### Crystals that contain tellurium: maximum zone-centre phonon frequency without LO shift, minimum optical phonon frequency, formation energy and mean nearest-neighbour distance

The table lists the maximum zone-centre phonon frequency without LO shift, minimum optical phonon frequency, formation energy and mean nearest-neighbour distance of 10 crystals that contain tellurium, calculated with PBE in the unnamed code.

| crystal | structure | max. phonon at Γ, no LO shift (cm⁻¹) | min. optical phonon at Γ (cm⁻¹) | formation energy (eV/atom) | mean nearest-neighbour distance (Å) |
|---|---|---|---|---|---|
| SnPb4Te2Se3 | Cm | 139 | −31 | −0.47 | 3.1170 |
| GePb4Te2Se3 | Cm | 173 | 30 | −0.41 | 2.9412 |
| Hg6TeSe4S | P3m1 | 229 | 15 | −0.18 | 2.6955 |
| Zn2Hg3Te3Se2 | R3m | 201 | 17 | −0.30 | 2.6721 |
| AlInHgTe2Se2 | C2 | 324 | 35 | −0.46 | 2.5805 |
| Mg2Zn2TeSe3 | P3m1 | 317 | 34 | −0.85 | 2.5631 |
| Mg5Te2S3 | R3m | 381 | 29 | −1.15 | 2.5327 |
| Zn5Te2S3 | R3m | 315 | 32 | −0.60 | 2.4143 |
| CaTiTeO2 | P3m1 | 549 | 103 | −2.26 | 2.2195 |
| SrLaAgTeO6 | F-43m | 641 | −248 | −1.73 | 2.1747 |

A tendency is seen for the formation energy to be higher where the mean nearest-neighbour distance is larger. Against this tendency, the formation energy of SnPb4Te2Se3 (−0.47 eV/atom) is lower than that of Zn2Hg3Te3Se2 (−0.30 eV/atom), even though the mean nearest-neighbour distance of SnPb4Te2Se3 (3.1170 Å) is larger than that of Zn2Hg3Te3Se2 (2.6721 Å). A negative value in the frequency column is to be read as an imaginary frequency. It follows that the structure is not stable in this form.